For 7 crystals that contain silicon, the minimum direct gap, density and mean nearest-neighbour distance were calculated with BLYP, using SIESTA, and are listed in the table. The mean atomic mass is not a result of the calculations. It follows directly from the formula.

| crystal | mean atomic mass (u) | minimum direct gap (eV) | density (g/cm³) | mean nearest-neighbour distance (Å) |
|---|---|---|---|---|
| SiO2 (Fddd) | 20 | 5.5 | 2.3 | 1.6387 |
| SiGeO4 (Cc) | 27 | 4.0 | 3.0 | 1.6708 |
| Si2SnO6 (C222) | 30 | 2.8 | 3.0 | 1.6849 |
| CsRbSiF6 (F-43m) | 40 | 7.0 | 3.4 | 2.0671 |
| HfSi2O6 (C222) | 37 | 5.1 | 3.5 | 1.6812 |
| ZrSiO4 (I4_1/a) | 31 | 4.1 | 4.9 | 1.7646 |
| ScTaPd2Si2 (R3m) | 82 | 1.2 | 7.3 | 2.5967 |

As a rule, the mean nearest-neighbour distance is larger where the mean atomic mass is higher, though the trend is not strict. For HfSi2O6 and Si2SnO6, the relation is reversed. The mean atomic mass of HfSi2O6 is higher (37 u against 30 u), but its mean nearest-neighbour distance is smaller (1.6812 Å against 1.6849 Å). The mean nearest-neighbour distance ranges from 1.6387 Å for SiO2 to 2.5967 Å for ScTaPd2Si2. With BLYP, calculated volumes usually come out a little large, so densities come out a little low.